## Gap between filled and empty levels and defect formation energy computed for point defects in crystals that contain selenium

This section treats 10 point defects in crystals that contain selenium. The table gives their gap between filled and empty levels and defect formation energy, each computed with PBEsol in GPAW 26.7.0.

| crystal | crystal structure | defect | gap between filled and empty levels (eV) | defect formation energy (eV) |
|---|---|---|---|---|
| Te11Se | C2 | O interstitial, cell of 37 atoms | 0.26 | -0.53 |
| Pb4TeSe3 | R-3m | Se-on-Te antisite, cell of 32 atoms | 0.08 | -0.28 |
| NbSeS | – | Nb vacancy, sheet, cell of 35 atoms | 0.00 | 5.61 |
| Sn4Pb2Te3Se3 | P2/m | Se-on-Pb antisite (next to 4 Se and 2 Te), cell of 24 atoms | 0.00 | 1.80 |
| Bi4P2Te5Se | P3m1 | Bi vacancy (site 1 of 4), cell of 35 atoms | 0.00 | 1.54 |
| Zn2SeS | P3m1 | Zn vacancy (next to 1 S and 3 Se), cell of 35 atoms | 0.00 | 3.21 |
| PdSeS | Pca2_1 | Pd vacancy, cell of 23 atoms | 0.00 | 1.47 |
| Cr2CdSe4 | spinel | Cd-on-Cr antisite, cell of 28 atoms | 0.00 | 0.97 |
| AlInCu2Se4 | I-4 | Al interstitial, cell of 33 atoms | 0.00 | 2.32 |
| Al2GaInSe6 | R3 | H interstitial, cell of 31 atoms | 0.00 | 1.11 |

The table shows a general tendency for the gap between filled and empty levels to drop as the defect formation energy grows. For the defect formation energy, the Nb vacancy in NbSeS marks the upper end of the table at 5.61 eV, and the O interstitial in Te11Se marks the lower end at -0.53 eV. All defects here carry no charge. Their energies assume that atoms are exchanged with the pure elements.